Calculated with MACE-MPA-0 in MACE, the volume per atom, density and formation energy of 7 crystals that contain oxygen are listed here. The mean atomic mass is not a calculated result but follows from the formula.

| crystal | mean atomic mass (u) | volume per atom (Å³) | density (g/cm³) | formation energy (eV/atom) |
|---|---|---|---|---|
| MgO (P6_3/mmc) | 20 | 11.2 | 2.98 | -2.7911 |
| Li2LaNdO4 (I-4m2) | 45 | 15.5 | 4.83 | -2.8476 |
| Ba6SiGeO10 (I-42m) | 60 | 17.9 | 5.60 | -2.8046 |
| TiSiSn2O8 (C2/m) | 37 | 10.9 | 5.62 | -2.3180 |
| Sr4TaRhO8 (C2/m) | 54 | 14.7 | 6.16 | -2.6989 |
| ZnCd3Sn2O8 (Pm) | 55 | 12.8 | 7.14 | -1.4934 |
| PbGeO3 (R32) | 66 | 13.3 | 8.17 | -1.3408 |

A higher formation energy tends to go with a higher density, though not without exceptions. The tendency fails for MgO and Li2LaNdO4: formation energy -2.7911 eV/atom against -2.8476 eV/atom, density 2.98 g/cm³ against 4.83 g/cm³. The crystal with the higher formation energy, MgO, has the lower density.

For MgO and Ba6SiGeO10 the formation energies are nearly equal, -2.7911 eV/atom and -2.8046 eV/atom, while the densities differ clearly, 2.98 g/cm³ and 5.60 g/cm³. Formation energy ranges from -2.8476 eV/atom for Li2LaNdO4 to -1.3408 eV/atom for PbGeO3.